The table below lists the distance to the site's neighbours, change in volume per atom and gap between filled and empty levels of 15 selenium-doped crystals that contain sulfur, calculated with r2SCAN in VASP.

```
crystal  crystal structure                      defect  mean distance to neighbours (Å)  change in volume (%)  gap between filled and empty levels (eV)
Ag3PS4              Pmn2_1  Se-doped, cell of 32 atoms                           2.2106                 0.123                                       1.5
CdS2                  Pa-3  Se-doped, cell of 24 atoms                           2.2173                 1.043                                       1.5
BaS2                  C2/c  Se-doped, cell of 24 atoms                           2.2559                 0.841                                       1.8
FeS2                  Pnnm  Se-doped, cell of 24 atoms                           2.3014                 1.400                                       1.2
CoAsS                P2_13  Se-doped, cell of 24 atoms                           2.3439                 0.570                                       0.0
RuS2                  Pa-3  Se-doped, cell of 24 atoms                           2.3794                 1.242                                       0.8
KPt2S3                R-3m  Se-doped, cell of 24 atoms                           2.4702                 0.793                                       1.3
CuAgS                 Pnma  Se-doped, cell of 24 atoms                           2.4797                 0.943                                       0.7
MgS                 P6_3mc  Se-doped, cell of 48 atoms                           2.5354                 0.612                                       4.0
Zn2HgS3               P3m1  Se-doped, cell of 36 atoms                           2.5710                 0.718                                       0.6
MgCd5S6               P3m1  Se-doped, cell of 36 atoms                           2.6347                 0.713                                       1.7
CdHgS2                 R3m  Se-doped, cell of 28 atoms                           2.6476                 0.915                                       0.5
Cd5Te4S                R3m  Se-doped, cell of 30 atoms                           2.6713                −1.320                                       0.7
ZrSiS               P4/nmm  Se-doped, cell of 24 atoms                           2.7605                 1.191                                       0.0
K2S           antifluorite  Se-doped, cell of 24 atoms                           3.2781                 1.420                                       2.7
```

No clear connection between the distance to the site's neighbours and the gap between filled and empty levels can be seen in this table. Compare Se-doped MgS and Se-doped Zn2HgS3. Their distance to the site's neighbours is almost equal, at 2.5354 Å and 2.5710 Å, while the gap between filled and empty levels is 4.0 eV for Se-doped MgS and 0.6 eV for Se-doped Zn2HgS3.